# Minimum direct gaps of crystals of space group C2/m that contain sulfur

Below are minimum direct gaps of 11 crystals of space group C2/m that contain sulfur. We calculated them with CP2K at the PBE level. All calculations start from structures relaxed with PBE+D3(BJ). The mean atomic mass is not a calculated result. It follows from the formula.

| crystal | mean atomic mass (u) | minimum direct gap (eV) |
|---|---|---|
| ZrHfS4 | 66.3 | 0.76 |
| Sn3Se4S2 | 81.8 | 0.93 |
| SnSeS | 76.6 | 0.95 |
| PtSnSe2S2 | 89.3 | 0.96 |
| Zr3Se4S2 | 72.6 | 0.96 |
| Zr2Hf3S10 | 69.2 | 0.97 |
| HfSn2S6 | 67.6 | 0.98 |
| HfPt2S6 | 84.6 | 1.09 |
| WTeS | 114.5 | 1.12 |
| PtSnS4 | 73.7 | 1.29 |
| WMoS4 | 68.0 | 1.56 |

WMoS4 has the largest minimum direct gap here (1.56 eV). ZrHfS4 has the smallest (0.76 eV). Sorting by minimum direct gap does not bring any clear order into the mean atomic mass. The mean minimum direct gap is 0.90 eV for the 3 crystals that contain zirconium. It is 1.11 eV for all other entries.